Calculated values of effective electron mass and density are given below for 8 crystals that contain fluorine. All were obtained with PBE using VASP.

| crystal | structure | electron mass (mₑ) | density (g/cm³) |
|---|---|---|---|
| MgPbF4 | Pmn2_1 | 1.8 | 6.20 |
| LaTaN2F2 | Cmc2_1 | 1.3 | 7.12 |
| Ca3PbF8 | Pm-3m | 1.1 | 4.43 |
| YF3 | Fm-3m | 0.9 | 5.57 |
| CsLaNF | R3m | 0.7 | 5.49 |
| Cs2NaLaF6 | Fm-3m | 0.5 | 4.31 |
| CsRb3Br2F2 | I4/mmm | 0.4 | 3.31 |
| Na2BrF | P4/mmm | 0.4 | 2.80 |

Where the effective electron mass is larger, the density is, as a rule, higher too. This tendency is not followed by MgPbF4 and LaTaN2F2. Although MgPbF4 has the larger effective electron mass (1.8 mₑ against 1.3 mₑ), its density is lower (6.20 g/cm³ against 7.12 g/cm³).